**Computed lattice parameter c and density: crystals of space group C2 that contain sulfur**

We calculated the lattice parameter c and density for 6 crystals of space group C2 that contain sulfur and collected the results in the table below. The method was WC, and the program was SIESTA 5.4.2.

```
crystal	c (Å)	density (g/cm³)
Zr2HfTiS6O2	6.95	4.117
Zr2HfTiS4O4	5.04	4.732
Ga4Ag2As2SeS3	5.55	5.015
Zr2HfTiSO7	5.85	5.217
Ga4Ag2As2Se3S	5.63	5.311
In2Cu2Se3S	5.73	5.457
```

In this set of crystals, the density told us little about the lattice parameter c. We saw no clear pattern between them. The 3 crystals that contain selenium had a mean density of 5.261 g/cm³. For the other crystals the mean was 4.689 g/cm³.

Whether all of these crystals can be made was not something these calculations revealed. Some of them are found only on paper.